**Band gap on the k-point mesh, maximum atomic spin moment and formation energy for crystals that contain iron**

Using PBE+U as implemented in VASP, the band gap on the k-point mesh, maximum atomic spin moment and formation energy were calculated for 13 crystals that contain iron. The results are shown below. A gap below 0.1 eV counts as zero. The mean atomic mass is not a result of the calculations. It follows directly from the chemical formula.

```
crystal               mean atomic mass (u)  gap on the k-point mesh (eV)  max. spin moment of an atom (μB)  formation energy (eV/atom)
Li4Fe3CoO8 (C2/m)                       24                          1.86                              4.28                      -1.903
Li2FeCuO3 (P4_2/mnm)                    26                          0.00                              4.03                      -1.519
NaCrFeF6 (P1)                           27                          2.61                              3.79                      -2.917
RbMgFeF6 (Imma)                         31                          3.78                              4.43                      -3.196
Mn2FeAs2O8 (P2_1/c)                     34                          1.89                              4.62                      -1.863
FeNi2As2O8 (Cmce)                       35                          1.91                              3.75                      -1.594
Cr3Fe2PdO8 (C2/m)                       36                          0.00                              3.72                      -1.851
Rb2KFeF6 (Fm-3m)                        38                          4.15                              4.42                      -2.956
InFeCo4O7 (P6_3/mmc)                    40                          0.44                              4.30                      -1.491
Mn2Fe2Sb2O9 (P2_1/c)                    41                          1.32                              4.20                      -1.813
SrGdFe2O5 (Pmc2_1)                      49                          1.43                              6.83                      -2.569
GdFeNi3B (P6/mmm)                       67                          0.00                              7.03                      -0.359
EuFe4Sb12 (Im-3)                       108                          0.00                              6.76                      -0.182
```

The formation energy is -1.863 eV/atom for Mn2FeAs2O8 and -1.851 eV/atom for Cr3Fe2PdO8, nearly the same. The band gap on the k-point mesh, however, is 1.89 eV for the first and 0.00 eV for the second. Crystals with a higher formation energy mostly have a smaller band gap on the k-point mesh. Not every pair follows this. Although FeNi2As2O8 has a higher formation energy than SrGdFe2O5 (-1.594 eV/atom against -2.569 eV/atom), its band gap on the k-point mesh is larger (1.91 eV against 1.43 eV). The trend also fails for InFeCo4O7 and Cr3Fe2PdO8: InFeCo4O7 has the higher formation energy of the two (-1.491 eV/atom against -1.851 eV/atom), but its band gap on the k-point mesh is larger, 0.44 eV compared with 0.00 eV for Cr3Fe2PdO8. A mean band gap on the k-point mesh of 3.51 eV is found for the 3 crystals that contain fluorine, and one of 0.89 eV for the rest.